The volume per atom, density and band gap of crystals of space group C2 that contain nitrogen

We calculated the volume per atom, density and band gap of 6 crystals of space group C2 that contain nitrogen with rSCAN in VASP 6.6.1, and the results are listed below. Unlike the other columns, the mean atomic mass needs no calculation: it comes straight from the formula.

| crystal | volume per atom (Å³) | mean atomic mass (u) | density (g/cm³) | band gap (eV) |
|---|---|---|---|---|
| NbMoCN | 10.61 | 54 | 8.404 | 0.0 |
| HfSi3Ge2N8 | 10.90 | 37 | 5.657 | 2.5 |
| TaNb3N4 | 10.98 | 64 | 9.745 | 0.5 |
| ZrSi3Ge2N8 | 10.99 | 31 | 4.669 | 2.4 |
| Ta3NbN4 | 10.85 | 86 | 13.231 | 0.6 |
| Si3Ge2SnN8 | 11.00 | 33 | 4.965 | 2.8 |

Looking down the volume per atom column, the largest value belongs to Si3Ge2SnN8 (11.00 Å³) and the smallest to NbMoCN (10.61 Å³). The band gap and the volume per atom mostly go up together in this table: a larger band gap usually comes with a larger volume per atom. HfSi3Ge2N8 goes against this: its band gap is larger than that of TaNb3N4 (2.5 eV against 0.5 eV), yet its volume per atom is smaller (10.90 Å³ against 10.98 Å³). If we split the table, the 3 crystals that contain niobium come to a mean volume per atom of 10.81 Å³, against 10.96 Å³ for all others.